Below are 8 crystals that contain zinc with their formation energy, mean nearest-neighbour distance and band gap. All values are calculated: RPBE, run in Quantum ESPRESSO.

| crystal | formation energy (eV/atom) | mean nearest-neighbour distance (Å) | band gap (eV) |
|---|---|---|---|
| MgZnAl4O8 (F-43m) | -2.616 | 1.9524 | 4.31 |
| ZnS (P6_3mc) | -0.776 | 2.3814 | 2.09 |
| ZnO (P4_2/mnm) | -1.323 | 1.9966 | 0.99 |
| ZnO (wurtzite) | -1.338 | 2.0271 | 0.95 |
| ZnO (rock salt) | -1.163 | 2.1936 | 0.84 |
| ZnBe5 (P6/mmm) | 0.133 | 2.2213 | 0.00 |
| Zn2CuAu (Heusler) | -0.146 | 2.6991 | 0.00 |
| ZnPt3 (Cu3Au type) | -0.318 | 2.7948 | 0.00 |

Of all entries, ZnPt3 has the largest mean nearest-neighbour distance (2.7948 Å) and MgZnAl4O8 the smallest (1.9524 Å). Where the formation energy is higher, the mean nearest-neighbour distance is mostly larger as well. ZnBe5 and ZnPt3 go against this. ZnBe5 has the higher formation energy (0.133 eV/atom against -0.318 eV/atom), yet its mean nearest-neighbour distance is smaller: 2.2213 Å against 2.7948 Å.